## Computed Fermi velocity and mean nearest-neighbour distance across crystals that contain aluminium

What follows is a table of Fermi velocity and mean nearest-neighbour distance for 19 crystals that contain aluminium, computed with r2SCAN in the unnamed code.

```
crystal      structure  mean Fermi velocity (×10⁵ m/s)  mean nearest-neighbour distance (Å)
ZnAl             Fd-3m                            13.6                                2.739
HfAlC2           P-6m2                             4.1                                2.146
VAl2Ge          P4/mmm                             4.7                                2.722
Al2PN             R-3m                             8.3                                2.222
Al2CoIr        Heusler                             3.4                                2.530
AlCuIrRu          P4mm                             2.9                                2.528
Al2FeCo        Heusler                             4.0                                2.453
TiAlMo2         P4/mmm                             4.1                                2.615
Al2NiCu        Heusler                            10.6                                2.515
Ti2AlW          P4/mmm                             4.2                                2.737
TiAl           WC type                             3.1                                2.846
AlAg         NiAs type                             8.6                                2.792
AlCuAg    half-Heusler                            11.9                                2.540
NbAlMo            P3m1                             4.2                                2.732
Al3Pt           P4/mmm                             8.8                                2.709
Al2FeRh        Heusler                             5.2                                2.525
AlGaRu2         P4/mmm                             4.6                                2.589
NbAlCuAg          P4mm                             6.6                                2.642
TiAlIr2         P4/mmm                             5.5                                2.661
```

There's no obvious connection between mean nearest-neighbour distance and Fermi velocity in these numbers. Take AlCuIrRu and AlCuAg: almost equal in mean nearest-neighbour distance, at 2.528 Å and 2.540 Å, but clearly apart in Fermi velocity, at 2.9 ×10⁵ m/s and 11.9 ×10⁵ m/s. For AlCuIrRu the Fermi velocity is 2.9 ×10⁵ m/s, the lowest in the set, whereas ZnAl reaches 13.6 ×10⁵ m/s, the highest.